**Band gap and mean nearest-neighbour distance of crystals that contain oxygen: Calculated Values**

Calculated with vdW-DF2 in SIESTA, the band gap and mean nearest-neighbour distance of 8 crystals that contain oxygen are collected in the table below.

| crystal | structure | band gap (eV) | mean nearest-neighbour distance (Å) |
|---|---|---|---|
| ZrTiPb2O6 | Cm | 2.792 | 2.07 |
| ZnO | P4/nmm | 0.000 | 2.06 |
| VWO4 | Cmmm | 0.000 | 2.00 |
| Ti8O13 | R-3 | 0.000 | 1.96 |
| NiO2 | P-3m1 | 0.667 | 1.93 |
| ZnBe3O4 | Amm2 | 3.746 | 1.70 |
| LaB3O6 | C2 | 4.267 | 1.51 |
| ScB3O6 | C2 | 3.938 | 1.46 |

As the mean nearest-neighbour distance increases, the band gap mostly decreases. The tendency fails for ZrTiPb2O6 and Ti8O13. Although ZrTiPb2O6 has the larger mean nearest-neighbour distance, 2.07 Å against 1.96 Å, its band gap of 2.792 eV is larger than the 0.000 eV of Ti8O13.